We calculated the volume per atom, density and maximum zone-centre phonon frequency without LO shift of 6 crystals that contain aluminium with PET-OMat-S in UPET. The table gives the values. The mean atomic mass was derived from the formula of each crystal rather than calculated.

| crystal | volume per atom (Å³) | mean atomic mass (u) | density (g/cm³) | max. phonon at Γ, no LO shift (cm⁻¹) |
|---|---|---|---|---|
| AlInAsP (R3m) | 24.905 | 61.92 | 4.1 | 362.3 |
| AlGa3InAs5 (R3m) | 24.896 | 72.56 | 4.8 | 352.4 |
| AlAu5 (R32) | 17.453 | 168.64 | 16.0 | 144.5 |
| AlCoPt2 (R3m) | 14.156 | 119.02 | 14.0 | 360.4 |
| Y2AlBiO6 (Fm-3m) | 13.531 | 50.98 | 6.3 | 815.8 |
| YAlB2N4 (Pm) | 10.598 | 24.19 | 3.8 | 1190.9 |

The maximum zone-centre phonon frequency without LO shift and the mean atomic mass mostly ran in opposite directions: crystals with a higher maximum zone-centre phonon frequency without LO shift generally showed a lower mean atomic mass. The tendency did not hold for AlCoPt2 and AlGa3InAs5. Although the maximum zone-centre phonon frequency without LO shift of AlCoPt2 was higher (360.4 cm⁻¹, compared with 352.4 cm⁻¹), its mean atomic mass came out higher (119.02 u, compared with 72.56 u).

It should be kept in mind that calculations of this kind do not establish that every crystal here can be made. Some are known only on paper.